Results for films that contain germanium: ionisation energy and surface energy

Here we have 9 films that contain germanium. Their ionisation energy and surface energy were computed with r2SCAN, using VASP.

| crystal | crystal structure | film | ionisation energy (eV) | surface energy (J/m²) |
|---|---|---|---|---|
| LiGe2N3(110) | Cmc2_1 | 4.8 Å | 5.6 | 1.54 |
| Ge2SnO6(001) | C2/c | 5.3 Å | 7.3 | 1.39 |
| SrGeTeO6(11-20) | P312 | 10.2 Å | 7.1 | 1.27 |
| ThGeO4(001) | I4_1/a | 14.3 Å | 7.1 | 1.08 |
| CdGeO3(11-20) | R-3c | 5.3 Å | 6.4 | 0.80 |
| CdGeAs2(110) | I-42d | 6.3 Å | 5.3 | 0.59 |
| ZrGeTe4(110) | Cmc2_1 | 7.7 Å | 4.9 | 0.56 |
| Cu2GeSe3(010) | Cc | 17.9 Å | 4.9 | 0.42 |
| GeSnTeSe(11-20) | R3m | 8.4 Å | 5.0 | 0.24 |

The highest surface energy in the table belongs to LiGe2N3(110) (1.54 J/m²), the lowest to GeSnTeSe(11-20) (0.24 J/m²). There is a clear tendency in the table for a higher ionisation energy to come with a higher surface energy.

The tendency does not hold for ThGeO4(001) compared with LiGe2N3(110). Although the ionisation energy of ThGeO4(001) is higher, at 7.1 eV against 5.6 eV, its surface energy of 1.08 J/m² is lower than the 1.54 J/m² of LiGe2N3(110). If we split the table, the 4 crystals that contain oxygen average 1.14 J/m² in surface energy, the remaining ones 0.67 J/m².